# A comparison of elastic constant C11, transverse speed of sound, elastic constant C13 and elastic constant C12 among crystals of space group I-4m2 that contain selenium

The elastic constant C11, transverse speed of sound, elastic constant C13 and elastic constant C12 shown below for 6 crystals of space group I-4m2 that contain selenium were calculated with PBEsol+D3(BJ), with every run done in SIESTA.

```
crystal     C11 (GPa)  transverse speed of sound (km/s)  C13 (GPa)  C12 (GPa)
Zn2HgTe2Se       80.2                               1.6         46         33
Mg2HgTe2Se       66.7                               1.4         40         34
Mg4CdSe3S2       80.3                               2.1         49         37
MgCd4Se5         79.3                               1.6         50         38
Cd4HgSe5         79.7                               1.5         52         40
Zn4CdSe3S2      112.6                               2.3         64         41
```

At the two ends of the transverse speed of sound range stand Zn4CdSe3S2, at the top with 2.3 km/s, and Mg2HgTe2Se, at the bottom with 1.4 km/s. In this set, a higher transverse speed of sound generally comes with a higher elastic constant C11, although the relation is not strict. Compare MgCd4Se5 and Cd4HgSe5. The transverse speed of sound of MgCd4Se5 (1.6 km/s) is higher than that of Cd4HgSe5 (1.5 km/s), but the elastic constant C11 of MgCd4Se5 (79.3 GPa) is lower than that of Cd4HgSe5 (79.7 GPa).